# Calculated densities of crystals that contain aluminium

For 11 crystals that contain aluminium, the densities were calculated with LDA. The calculations were run in VASP, and the results are collected in the table below. The mean atomic mass is determined by the formula and does not depend on the calculations.

```
crystal	density (g/cm³)	mean atomic mass (u)
AlBPN (P3m1)	2.699	20.69
Zn2AlAgS4 (I-42m)	4.212	49.23
Al4As3N (Pm-3m)	4.585	43.34
Al3Ga5Sb4As4 (Cm)	5.022	76.02
AlGa3In2As6 (P31m)	5.309	76.28
Al2GaN3 (I4/mmm)	5.401	27.62
AlIn3Sb4 (Amm2)	5.504	107.31
AlGa3In2Sb6 (Pm)	5.535	99.70
ZrAlPb2 (Pmma)	9.640	133.15
Hf2Al3Au (R-3m)	10.562	105.82
TaAl2W (P4/mmm)	11.258	104.69
```

The density ranges from 2.699 g/cm³ for AlBPN to 11.258 g/cm³ for TaAl2W. The table shows a tendency for the mean atomic mass to grow as the density grows. The tendency does not hold for Al2GaN3 and Zn2AlAgS4. Of the two, Al2GaN3 has the higher density, at 5.401 g/cm³ compared with 4.212 g/cm³. Its mean atomic mass, however, is lower: 27.62 u compared with 49.23 u. The density of Zn2AlAgS4 is lower than that of Al2GaN3 despite its heavier atoms. The explanation lies in the volume per atom. For Zn2AlAgS4 it is 19.408 Å³, and for Al2GaN3 it is 8.492 Å³. Density is the mean atomic mass divided by this volume, so the larger volume of Zn2AlAgS4 accounts for the difference. The density hardly separates AlGa3In2As6 (5.309 g/cm³) from Al2GaN3 (5.401 g/cm³). The mean atomic mass does, with 76.28 u against 27.62 u. Among the 3 entries that contain nitrogen, the mean density is 4.228 g/cm³. Among the other entries, it is 7.130 g/cm³.